Below you find the band gap and effective electron mass of 10 crystals that contain lead. None of these values were measured. They were calculated with TPSS in VASP. Keep in mind how the structures were prepared. They were relaxed earlier with r2SCAN. The average atomic mass is given for reference. It follows from the formula of each crystal.

```
crystal      structure  mean atomic mass (u)  band gap (eV)  electron mass (mₑ)
BaHf2PbO6         Pmm2                  79.8            3.7                0.92
BaZr2PbO6         Pmm2                  62.3            3.5                0.70
HfSnPb2O6         Pmm2                  80.8            2.8                0.33
TiSnPb2O6         Pmm2                  67.7            2.3                0.35
Sr2Ti3PbO9      P4/mmm                  44.7            2.0                0.61
ZrAl2PbO6       P4/mmm                  44.8            1.8                0.69
TiPbBi2O6         Pmm2                  76.9            1.6                0.55
Ba2TiPbO6         Amm2                  62.6            0.8                0.51
TiAl2PbO6          R32                  40.5            0.8                1.78
Cd2SnPb2Se5        R3m                 115.3            0.3                0.17
```

- Let us start with the effective electron mass. TiAl2PbO6 has the largest effective electron mass in the table, at 1.78 mₑ. Cd2SnPb2Se5 has the smallest, at 0.17 mₑ.
- Now compare the mean atomic mass with the effective electron mass. Crystals with a higher mean atomic mass mostly have a smaller effective electron mass. This is a tendency, not a strict rule.
- Not every crystal follows this trend. Compare BaHf2PbO6 with Sr2Ti3PbO9. BaHf2PbO6 has the higher mean atomic mass of the two, 79.8 u against 44.7 u. Yet its effective electron mass is larger, 0.92 mₑ against 0.61 mₑ.
- Now split the table into two groups. 3 crystals contain tin. Their mean effective electron mass is 0.28 mₑ. The remaining crystals have a mean effective electron mass of 0.82 mₑ.